# Maximum atomic spin moment and band gap on the k-point mesh computed for crystals of four elements

For 8 crystals of four elements we compute the maximum atomic spin moment and band gap on the k-point mesh with r2SCAN, using VASP 6.6.1, and collect the results in the table below. The geometries rest on PBE+U, with which we relax each crystal before the calculations reported here. Zero stands for any gap under 0.1 eV.

```
crystal               max. spin moment of an atom (μB)  gap on the k-point mesh (eV)
Zn3Cr8FeO16 (Pmm2)                                3.59                          0.57
Cs3CoGe2O7 (C2/c)                                 2.97                          0.75
Sr2MnP2O8 (C2/m)                                  4.54                          2.39
MnNiW2O8 (C2/m)                                   4.52                          1.46
LuZn4FeO7 (P6_3/mmc)                              4.14                          0.35
NaTi3FeO8 (Cm)                                    4.05                          2.10
Sr3CoMo2O9 (Cmcm)                                 2.45                          0.00
MnMoO3F2 (Cmcm)                                   4.58                          1.74
```

The table shows a general tendency for the band gap on the k-point mesh to rise as the maximum atomic spin moment rises. MnNiW2O8 and NaTi3FeO8 depart from the trend. With a maximum atomic spin moment of 4.52 μB, MnNiW2O8 exceeds NaTi3FeO8 (4.05 μB), yet the band gap on the k-point mesh of MnNiW2O8, 1.46 eV, is smaller than that of NaTi3FeO8, 2.10 eV. The 3 crystals that contain manganese have a mean maximum atomic spin moment of 4.55 μB, the others one of 3.44 μB. Among these crystals, MnMoO3F2 has the largest maximum atomic spin moment, 4.58 μB, and Sr3CoMo2O9 the smallest, 2.45 μB.